### Bulk modulus, formation energy, volume per atom and Debye temperature of crystals of four elements

Below are MACE-MPA-0 values of bulk modulus, formation energy, volume per atom and Debye temperature for 17 crystals of four elements, obtained with MACE.

| crystal | structure | bulk modulus (GPa) | formation energy (eV/atom) | volume per atom (Å³) | elastic Debye temperature (K) |
|---|---|---|---|---|---|
| GaIn2BiSb2 | Imm2 | 40 | -0.07 | 34.91 | 169.99 |
| Ga4GeSb2Te | I-42m | 48 | -0.17 | 28.61 | 229.84 |
| BaYAu2O5 | P4/mmm | 93 | -1.61 | 15.44 | 238.33 |
| Al2Ga2SbAs3 | Pm | 64 | -0.35 | 24.85 | 295.28 |
| LiCuBi2O6 | R32 | 80 | -1.13 | 13.33 | 300.79 |
| AlInCd2O5 | P6_3/mmc | 128 | -1.81 | 13.63 | 331.82 |
| NbCoRuMo | Pmmm | 225 | -0.01 | 14.57 | 346.12 |
| TaIr2MoSi2 | Pmn2_1 | 280 | -0.68 | 14.37 | 354.00 |
| Na2LaLuO4 | I-4m2 | 93 | -2.90 | 14.77 | 375.13 |
| LaMg2TaO6 | C2/m | 126 | -3.01 | 13.87 | 400.70 |
| TiNi3Ru3Mo | P4mm | 217 | -0.18 | 13.23 | 430.08 |
| Ga2In2GeO8 | C2/m | 133 | -1.85 | 12.96 | 446.39 |
| Al3B3AsP5 | Pmm2 | 79 | -0.21 | 16.19 | 489.18 |
| Sr2GaSbO6 | P4/mmm | 138 | -2.33 | 12.89 | 534.82 |
| Zr2HfVN4 | Cmmm | 224 | -1.53 | 11.40 | 548.62 |
| HfSiSn2O8 | Pmmm | 201 | -2.38 | 11.55 | 549.75 |
| Y3Sc4InN8 | Pm | 177 | -1.55 | 12.94 | 680.61 |

A higher Debye temperature tends to go with a smaller volume per atom. Al3B3AsP5 and LiCuBi2O6 run against this trend. The Debye temperature of Al3B3AsP5 is higher (489.18 K against 300.79 K), but its volume per atom is larger (16.19 Å³ against 13.33 Å³).